Calculations with OFR2 in VASP give the band gap and mean nearest-neighbour distance of the 17 crystals of four elements listed below. No calculation enters the mean atomic mass, which is fixed by the formula of each crystal.

```
crystal      structure  band gap (eV)  mean atomic mass (u)  mean nearest-neighbour distance (Å)
Zr3Ti3SiGe2      P-62m            0.0                 65.62                               2.6682
Cd4TeSeS2           Cm            0.6                 90.04                               2.5852
Cu2HgSiTe4       I-42m            0.2                108.27                               2.5810
Fe2Ni2Pd5Si     P4/mmm            0.0                 78.93                               2.5790
Ca2Cu2AsP        P-6m2            0.0                 52.19                               2.5783
Bi4TeSO4          Cmmm            0.4                105.96                               2.5168
AlCdAsSe           R3m            1.3                 73.32                               2.4745
Nb4Co4Si3Ge      P-43m            1.0                 63.69                               2.4156
KSrZr2O6        P4/mmm            0.0                 40.52                               2.2421
ZrTiCN             R3m            0.0                 41.28                               2.2053
ZrTaNb2N4         P3m1            0.0                 64.25                               2.2033
ZrHfTi2N4         Pmm2            0.0                 52.68                               2.1734
K2TaNbO6          Imm2            2.0                 44.80                               2.1026
Sr2TaAlO6        Fm-3m            3.7                 47.92                               2.0844
Nb2GaInO8           P2            3.2                 41.53                               1.9337
Ba2ScAl3O8          P3            3.7                 37.75                               1.9194
YScV2O8            I-4            2.5                 30.31                               1.8190
```

In general, the mean nearest-neighbour distance is larger where the mean atomic mass is higher, though not in every case. Bi4TeSO4 and Zr3Ti3SiGe2 go against the tendency. With 105.96 u against 65.62 u, the mean atomic mass of Bi4TeSO4 is higher, while its mean nearest-neighbour distance, 2.5168 Å, is smaller than that of Zr3Ti3SiGe2, 2.6682 Å.